# Distance to the site's neighbours, change in volume per atom and substitution energy of hafnium-doped crystals

We calculated distance to the site's neighbours, change in volume per atom and substitution energy for 10 hafnium-doped crystals. The method was PET-OMat-S+D3(BJ), and the program was UPET 0.3.1.

\begin{tabular}{lrrrrr}
\hline
crystal & crystal structure & defect & mean distance to neighbours (Å) & change in volume (\%) & substitution energy (eV) \\
\hline
InBi3Se6 & Cm & Hf-doped, cell of 30 atoms & 2.709 & -0.7 & -2.149 \\
Zr4Ru2N & Fd-3m & Hf-doped, cell of 28 atoms & 2.672 & -0.1 & -0.226 \\
TaP & I4\_1md & Hf-doped, cell of 36 atoms & 2.552 & 0.7 & -0.439 \\
LuYO3 & P3m1 & Hf-doped, cell of 30 atoms & 2.183 & -1.5 & 1.083 \\
SrZrO3 & Imma & Hf-doped, cell of 30 atoms & 2.083 & -0.3 & -0.470 \\
KLaTi2O6 & P4/mmm & Hf-doped, cell of 40 atoms & 2.045 & 2.1 & -1.108 \\
BaTiO3 & R3m & Hf-doped, cell of 35 atoms & 2.043 & 1.4 & -1.396 \\
ScAlGa2N4 & Pm & Hf-doped, cell of 32 atoms & 2.041 & 0.3 & 0.263 \\
SrTiO3 & cubic perovskite & Hf-doped, cell of 35 atoms & 2.041 & 2.3 & -0.976 \\
Ta2O5 & Pbam & Hf-doped, cell of 28 atoms & 2.012 & 10.3 & 0.285 \\
\hline
\end{tabular}

Hf-doped Ta2O5 has the largest change in volume per atom in the table, at 10.3 %. Hf-doped LuYO3 has the smallest, at −1.5 %. Crystals with a larger change in volume per atom mostly have a smaller distance to the site's neighbours. Hf-doped KLaTi2O6 and Hf-doped ScAlGa2N4 go against the tendency. The change in volume per atom is larger for Hf-doped KLaTi2O6, at 2.1 % against 0.3 %. Its distance to the site's neighbours is still larger, at 2.045 Å against 2.041 Å.